For this table I ran VASP 6.6.1 with rev-vdW-DF2 on 14 crystals of two elements and took their volume per atom, bulk modulus, Young's modulus and Poisson's ratio from the output.

| crystal | structure | volume per atom (Å³) | bulk modulus (GPa) | Young's modulus (GPa) | Poisson's ratio |
|---|---|---|---|---|---|
| As2O3 | Fd-3m | 16.32 | 14.30 | 26.33 | 0.193 |
| HgSe | Pnma | 27.17 | 19.92 | 23.41 | 0.304 |
| TlI | CsCl type | 37.07 | 20.96 | 25.22 | 0.299 |
| HgS | Pnma | 24.79 | 22.85 | 27.82 | 0.297 |
| GaS | P6_3/mmc | 21.81 | 34.68 | 52.75 | 0.246 |
| TiSe2 | P6_3mc | 21.88 | 36.11 | 50.95 | 0.265 |
| HfS2 | CdI2 type | 21.96 | 38.74 | 66.67 | 0.213 |
| TaSe2 | CdI2 type | 21.82 | 43.03 | 74.77 | 0.210 |
| VS2 | CdI2 type | 16.67 | 50.64 | 91.05 | 0.200 |
| WS2 | Pa-3 | 17.09 | 154.08 | 158.85 | 0.328 |
| InN | NiAs type | 13.22 | 154.84 | 103.22 | 0.389 |
| AlNi | CsCl type | 11.91 | 163.72 | 190.85 | 0.306 |
| NiO | rock salt | 8.95 | 165.23 | 141.92 | 0.357 |
| ZnO | rock salt | 9.99 | 174.46 | 177.36 | 0.331 |

Of all the crystals here, TlI has the largest volume per atom, 37.07 Å³, and NiO the smallest volume per atom, 8.95 Å³. I see a general trend: a higher Young's modulus usually comes with a smaller volume per atom. Compare HfS2 with As2O3. The Young's modulus of HfS2 is 66.67 GPa, that of As2O3 26.33 GPa, but the volume per atom of HfS2, 21.96 Å³, is larger than that of As2O3, 16.32 Å³. Split by whether they contain oxygen, the crystals give mean volumes per atom of 11.75 Å³ (those 3) and 21.40 Å³ (the rest).